Using VASP with HSE06, we computed the surface energy, ionisation energy, electron affinity and minimum direct gap of 6 films with (010) faces that contain nitrogen, and the table reports the results.

| crystal | crystal structure | film | surface energy (J/m²) | ionisation energy (eV) | electron affinity (eV) | minimum direct gap (eV) |
|---|---|---|---|---|---|---|
| Ba2ZnAsN(010) | P2_1/m | 8.3 Å | 0.72 | 3.20 | 1.858 | 1.36 |
| InAlN2(010) | Pna2_1 | 13.3 Å | 1.88 | 6.20 | 3.692 | 2.51 |
| CdSiN2(010) | Pna2_1 | 16.7 Å | 1.84 | 6.21 | 3.484 | 3.05 |
| CdGeN2(010) | Pna2_1 | 13.7 Å | 1.56 | 6.35 | 4.181 | 2.28 |
| SrN6(010) | Fddd | 5.7 Å | 0.27 | 6.58 | 1.305 | 5.36 |
| SiGeN2O(010) | Cc | 11.3 Å | 1.98 | 7.44 | 3.469 | 4.01 |

Crystals with a larger minimum direct gap tend to have a higher ionisation energy as well, although the trend is not strict. InAlN2(010) runs against this trend. Its minimum direct gap is larger than that of CdGeN2(010) (2.51 eV against 2.28 eV), yet its ionisation energy is lower (6.20 eV against 6.35 eV). The values of the ionisation energy span a range between Ba2ZnAsN(010), at 3.20 eV, and SiGeN2O(010), at 7.44 eV.